# Table of crystals that contain indium with their longitudinal speed of sound, estimated Vickers hardness, formation energy and mean nearest-neighbour distance

For 7 crystals that contain indium, the table gives longitudinal speed of sound, estimated Vickers hardness, formation energy and mean nearest-neighbour distance. Everything in it was computed with PET-MAD-S 1.6 in UPET.

| crystal | structure | longitudinal speed of sound (km/s) | estimated Vickers hardness (GPa) | formation energy (eV/atom) | mean nearest-neighbour distance (Å) |
|---|---|---|---|---|---|
| Al3In3Sb5As | P3m1 | 4.041 | 3.6 | -0.25 | 2.6891 |
| AlGaIn2SbAs3 | Pmm2 | 4.321 | 4.5 | -0.38 | 2.5482 |
| Al3In3Sb2AsP3 | Aem2 | 4.763 | 4.8 | -0.40 | 2.5013 |
| Al2InAs3 | P3m1 | 4.966 | 5.1 | -0.51 | 2.4817 |
| Ga2InSbP2 | Imm2 | 4.661 | 5.2 | -0.33 | 2.4455 |
| Al5InSbAs3P2 | Cm | 5.465 | 5.5 | -0.51 | 2.4481 |
| In6PN5 | P3m1 | 5.261 | 6.7 | -0.08 | 2.1882 |

Broadly, the crystals with a higher estimated Vickers hardness are the ones with a smaller mean nearest-neighbour distance, though there are exceptions. Al5InSbAs3P2 and Ga2InSbP2 go against it. The estimated Vickers hardness of Al5InSbAs3P2 is higher than that of Ga2InSbP2 (5.5 GPa and 5.2 GPa), but the mean nearest-neighbour distance of Al5InSbAs3P2 is larger: 2.4481 Å compared with 2.4455 Å. In6PN5 has the highest estimated Vickers hardness in the table (6.7 GPa), and Al3In3Sb5As has the lowest estimated Vickers hardness (3.6 GPa).